## Computed values of band gaps for crystals of space group C2 that contain oxygen

The 11 crystals of space group C2 that contain oxygen in the table below are compared by their band gaps, which were computed with VASP 6.6.1 at the HSE06 level. The geometries were not relaxed as part of these calculations, but had been relaxed beforehand with PBE. The column for mean atomic mass follows from the formula alone and is therefore not a calculated result.

<table>
<tr><th>crystal</th><th>mean atomic mass (u)</th><th>band gap (eV)</th></tr>
<tr><td>Si2CO6</td><td>18.2</td><td>8.1</td></tr>
<tr><td>Na2AlGaSi4O12</td><td>22.4</td><td>6.5</td></tr>
<tr><td>YAlSi2O7</td><td>25.8</td><td>6.6</td></tr>
<tr><td>Li4IrRuO6</td><td>34.8</td><td>0.8</td></tr>
<tr><td>LuYSi2O7</td><td>39.3</td><td>6.5</td></tr>
<tr><td>HfTi2O6</td><td>41.1</td><td>5.3</td></tr>
<tr><td>HfSiSn2O8</td><td>47.7</td><td>5.0</td></tr>
<tr><td>MgScHfIn5O12</td><td>50.7</td><td>3.1</td></tr>
<tr><td>LiScBi2O7</td><td>52.9</td><td>1.9</td></tr>
<tr><td>HfSn3O8</td><td>55.2</td><td>4.2</td></tr>
<tr><td>Cs2BiSbO4</td><td>82.6</td><td>3.3</td></tr>
</table>

Crystals with a larger band gap tend to have a lower mean atomic mass, although this is a general tendency and not a strict rule. HfSn3O8 does not follow this trend, however: its band gap is larger than that of Li4IrRuO6 (4.2 eV against 0.8 eV), yet its mean atomic mass, 55.2 u, is higher than the 34.8 u of Li4IrRuO6.

The 5 crystals that contain silicon have a mean band gap of 6.5 eV, compared with 3.1 eV for the rest. The two ends of the range of band gap are Si2CO6, with the largest band gap of 8.1 eV, and Li4IrRuO6, with the smallest band gap of 0.8 eV.